**Calculated minimum direct gap and effective hole mass of crystals that contain germanium**

The following table gives calculated values for 9 crystals that contain germanium: the minimum direct gap and effective hole mass, obtained with GLLB-SC in GPAW 26.7.0. All crystal structures had first been relaxed with r2SCAN, and the calculations start from these.

<table>
<tr><th>crystal</th><th>structure</th><th>minimum direct gap (eV)</th><th>hole mass (mₑ)</th></tr>
<tr><td>Si2GeSnO8</td><td>P3</td><td>6.72</td><td>3.0</td></tr>
<tr><td>Mg2TiGeO6</td><td>R3</td><td>5.70</td><td>2.0</td></tr>
<tr><td>Mg2SiGeN4</td><td>Pc</td><td>5.91</td><td>2.0</td></tr>
<tr><td>TiSi2GeO8</td><td>P-1</td><td>3.87</td><td>1.6</td></tr>
<tr><td>GeClF</td><td>P4/nmm</td><td>4.75</td><td>0.9</td></tr>
<tr><td>ZnGeN2</td><td>Pna2_1</td><td>3.06</td><td>0.5</td></tr>
<tr><td>Si14GeSn</td><td>P-42m</td><td>0.62</td><td>0.2</td></tr>
<tr><td>TlGeI3</td><td>R3m</td><td>1.57</td><td>0.2</td></tr>
<tr><td>Ge4SnTe5</td><td>Cm</td><td>0.82</td><td>0.2</td></tr>
</table>

A mean effective hole mass of 2.2 mₑ is found for the 3 crystals that contain oxygen, against 0.7 mₑ for the remaining ones. The effective hole mass mostly follows the minimum direct gap: crystals with a larger minimum direct gap generally show a larger effective hole mass. Compare GeClF with TiSi2GeO8: the minimum direct gap is larger for GeClF (4.75 eV) than for TiSi2GeO8 (3.87 eV), while the effective hole mass of GeClF (0.9 mₑ) is smaller than that of TiSi2GeO8 (1.6 mₑ). This is an exception to the tendency.